The table below gives the ionisation energy and minimum direct gap of 8 films that contain silicon, all calculated with HSE06@PBE in GPAW. Bear in mind that the structures were relaxed with a different method, PBEsol, before these runs.

\begin{tabular}{lrrrr}
\hline
crystal & crystal structure & film & ionisation energy (eV) & minimum direct gap (eV) \\
\hline
SiSn(0001) & P6\_3/mmc & 13.8 Å, H-capped & 4.8 & 1.041 \\
Si4Cl(111) & – & 13 Å, H-capped, Cl at the surface & 6.0 & 2.334 \\
Ga2SiGeO7(010) & Cm & 4.1 Å & 7.7 & 3.471 \\
In2Si2O7(110) & C2/m & 15.6 Å & 8.7 & 4.391 \\
Si2N2O(110) & Cmc2\_1 & 9.4 Å & 7.7 & 5.388 \\
Li4SiGeO6(010) & Cm & 4.7 Å & 7.2 & 5.785 \\
Al2Si2O7(001) & C2/c & 8.8 Å & 8.3 & 6.642 \\
SiCO4(110) & C222\_1 & 4.4 Å & 10.0 & 8.567 \\
\hline
\end{tabular}

If you compare two crystals, the one with the larger minimum direct gap usually has the higher ionisation energy as well. Li4SiGeO6(010) has a larger minimum direct gap than In2Si2O7(110) (5.785 eV against 4.391 eV), but its ionisation energy, 7.2 eV, is lower than that of In2Si2O7(110), 8.7 eV. The minimum direct gap is largest for SiCO4(110), at 8.567 eV, and smallest for SiSn(0001), at 1.041 eV.